The table lists the net spin moment per atom, band gap and volume per atom of 7 crystals of space group C2/c. All values were calculated with PBEsol in VASP 6.6.1.

| crystal | net moment per atom (μB) | band gap (eV) | volume per atom (Å³) |
|---|---|---|---|
| Na2Mn3P2Cl2 | 0.92 | 0.000 | 17.8 |
| CaFeSi2O6 | 0.40 | 0.213 | 11.0 |
| NiPd3 | 0.48 | 0.000 | 13.7 |
| Na2Fe3P2Cl2 | 0.67 | 0.000 | 17.3 |
| Mn2CrO4 | 0.29 | 0.277 | 10.5 |
| NbVO4 | 0.33 | 0.000 | 9.8 |
| KFeS2 | 0.00 | 0.339 | 22.8 |

A clear link between volume per atom and net spin moment per atom is not seen here. If only the 3 crystals that contain oxygen are taken, the mean volume per atom is 10.4 Å³. For the others, the mean is 17.9 Å³.

It cannot be concluded from calculations of this kind that every crystal listed can be made. Some of them exist only on paper.